The table below gives the longitudinal speed of sound, density and lattice parameter a of 17 crystals with the rock-salt structure, all calculated with CHGNet 0.3.0 in the chgnet package.

| crystal | longitudinal speed of sound (km/s) | density (g/cm³) | a (Å) |
|---|---|---|---|
| TaN | 4.55 | 14.9 | 4.427 |
| HfN | 4.74 | 13.7 | 4.532 |
| HfC | 5.33 | 12.6 | 4.650 |
| LaBi | 2.87 | 7.9 | 6.627 |
| PbSe | 2.25 | 7.9 | 6.218 |
| ZrN | 6.32 | 7.1 | 4.615 |
| VN | 6.20 | 6.1 | 4.126 |
| LaAs | 3.80 | 6.1 | 6.141 |
| GeTe | 2.90 | 6.1 | 6.012 |
| GaAs | 3.07 | 6.0 | 5.434 |
| LaS | 4.35 | 5.6 | 5.877 |
| ZnS | 5.14 | 4.8 | 5.115 |
| YP | 5.28 | 4.4 | 5.677 |
| ScN | 7.84 | 4.2 | 4.523 |
| AlN | 9.90 | 4.1 | 4.065 |
| MgO | 8.16 | 3.5 | 4.257 |
| ScP | 5.62 | 3.3 | 5.335 |

Of all the crystals here, AlN has the highest longitudinal speed of sound (9.90 km/s) and PbSe the lowest (2.25 km/s). There is a general tendency for the lattice parameter a to be smaller where the longitudinal speed of sound is higher. The trend breaks down for ScP and TaN. Although ScP has the higher longitudinal speed of sound of the two (5.62 km/s and 4.55 km/s), its lattice parameter a is larger than that of TaN (5.335 Å and 4.427 Å).